Table of change in volume per atom and distance to the site's neighbours for point defects in crystals that contain indium

Here are 18 point defects in crystals that contain indium with their change in volume per atom and distance to the site's neighbours, calculated with PBEsol using Quantum ESPRESSO.

| crystal | crystal structure | defect | change in volume (%) | mean distance to neighbours (Å) |
|---|---|---|---|---|
| LiInO2 | I4_1/amd | 25% Ni, +1.2% biaxial strain in the (001) plane | 3.46 | 2.284 |
| AlGaInN3 | P3m1 | Pb-doped, cell of 36 atoms | 3.43 | 2.302 |
| AlInP2 | R3m | 25% Sn | 3.14 | 2.592 |
| GaInO3 | C2/m | 8.33% F | 2.85 | 1.944 |
| YIn3N4 | Pm-3m | 25% C | 1.91 | 2.369 |
| LiInO | P4/mmm | 25% Co | 1.44 | 1.897 |
| Ga6InSb5As2 | R3m | 16.7% Cd | 1.44 | 2.774 |
| Al2GaInSb4 | Cm | Pb-doped, cell of 32 atoms | 1.24 | 2.926 |
| ScGa2InO6 | R3 | 25% Zn | 1.13 | 2.095 |
| Al3Ga2InN6 | P3m1 | Ge-doped, cell of 36 atoms | 0.76 | 1.898 |
| AlGaIn2O6 | P-6m2 | Cd-doped, cell of 30 atoms | 0.64 | 2.261 |
| In7Pd3 | Im-3m | Sn-doped, cell of 40 atoms | 0.11 | 2.733 |
| ScAlIn2O6 | R3 | 12.5% Ge | -0.37 | 2.173 |
| AlIn4As5 | R3m | 20% Si | -0.88 | 2.600 |
| GaIn2As2P | P3m1 | Mg-doped, cell of 24 atoms | -1.16 | 2.542 |
| Zr2InC | P6_3/mmc | 25% Al | -1.35 | 3.179 |
| Na3In2Ag | Fd-3m | Al-doped, cell of 24 atoms | -1.37 | 3.098 |
| In6As5N | P31m | Al-doped, cell of 36 atoms | -1.43 | 1.893 |

The largest change in volume per atom belongs to LiInO2 with 25% Ni (3.46 %), while Al-doped In6As5N has the smallest (-1.43 %). Between the change in volume per atom and the distance to the site's neighbours there is no clear connection in these results. Averaged over the 4 crystals that contain arsenic, the change in volume per atom comes to -0.51 %. For the rest it is 1.22 %.